Listed below are 9 single layers together with their maximum atomic spin moment and work function, as calculated with LDA using Quantum ESPRESSO.

| crystal | max. spin moment of an atom (μB) | work function (eV) |
|---|---|---|
| VS2 | 0.0 | 5.7 |
| TaVSnS6 | 0.7 | 5.7 |
| TaVPdS6 | 1.0 | 5.5 |
| TaVPtS6 | 1.3 | 5.4 |
| MnPSe3 | 1.7 | 4.7 |
| MnPS3 | 1.8 | 4.7 |
| FeTe | 1.9 | 4.4 |
| MnS2 | 2.2 | 5.9 |
| LiFeI4 | 3.3 | 5.7 |

Knowing the maximum atomic spin moment of a crystal in this table gives no clear indication of its work function. Of all entries, MnS2 shows the largest work function and FeTe the smallest, with values of 5.9 eV and 4.4 eV. Averaged over the 6 crystals that contain sulfur, the work function is 5.5 eV. For the remaining crystals the mean is 4.9 eV.